**Crystals that contain arsenic: band gaps**

For 11 crystals that contain arsenic I ran AM05 calculations in ABINIT. The table gives the resulting band gaps. I relaxed all crystal structures with PBE before these calculations. I took the mean atomic mass from the formula, not from the calculations.

```
crystal      structure  band gap (eV)  mean atomic mass (u)
GaAlAs2            R3m            0.6                 61.64
GaIn2As3          P3m1            0.0                 87.35
AlGaAsN           Pmm2            0.0                 46.41
AlGaAsN            R3m            0.0                 46.41
AlGa3Sb2As2         Cm            0.0                 78.69
NaAs            P4/mmm            0.0                 48.96
PbSbAsO6          P312            2.0                 55.54
PbAs2O6          P-31m            2.1                 50.34
AlAsO4             I-4            4.3                 27.65
AlIn3As3P           Pm            0.2                 78.40
AlGa3As2P2          Cm            1.0                 55.99
```

In this table the band gap does not follow the mean atomic mass in any clear way.